# Results for crystals of space group P4/m: density, elastic constant C44 and shear modulus

The table lists density, elastic constant C44 and shear modulus for 12 crystals of space group P4/m, calculated with PET-OMat-S in UPET 0.3.1.

\begin{tabular}{lrrr}
\hline
crystal & density (g/cm³) & C44 (GPa) & shear modulus (GPa) \\
\hline
Ta2In3 & 11.5 & 50.3 & 34.6 \\
Ta2Al3 & 8.9 & 100.7 & 77.9 \\
Li2VSbO6 & 4.4 & 76.6 & 98.7 \\
HfTi5Ge4 & 7.1 & 98.2 & 85.2 \\
Li2TaPO6 & 5.5 & 102.8 & 129.9 \\
Li2TaAsO6 & 5.8 & 88.5 & 111.4 \\
Rb2CdSnI6 & 4.3 & 6.2 & 6.4 \\
Li2BiSbO6 & 5.9 & 44.2 & 57.8 \\
Al5CoRh4 & 7.6 & 110.5 & 93.1 \\
GaNi5Hg4 & 12.8 & 47.8 & 26.2 \\
Ta2Ga3 & 11.5 & 67.8 & 60.2 \\
Li2NbVSe6 & 4.7 & 0.4 & 8.0 \\
\hline
\end{tabular}

Across the table, shear moduli and elastic constants C44 mostly rise together. Not every pair follows the rule. The shear modulus of Li2VSbO6 is higher than that of Ta2Al3, 98.7 GPa against 77.9 GPa, yet its elastic constant C44, 76.6 GPa, is lower than that of Ta2Al3, 100.7 GPa. Compare also Li2TaAsO6 with Al5CoRh4: the higher shear modulus belongs to Li2TaAsO6 at 111.4 GPa, against 93.1 GPa for Al5CoRh4, yet Li2TaAsO6 has the lower elastic constant C44, 88.5 GPa against 110.5 GPa. The series Ta2Al3 100.7 GPa, Ta2Ga3 67.8 GPa, Ta2In3 50.3 GPa shows the elastic constant C44 decreasing steadily down the group.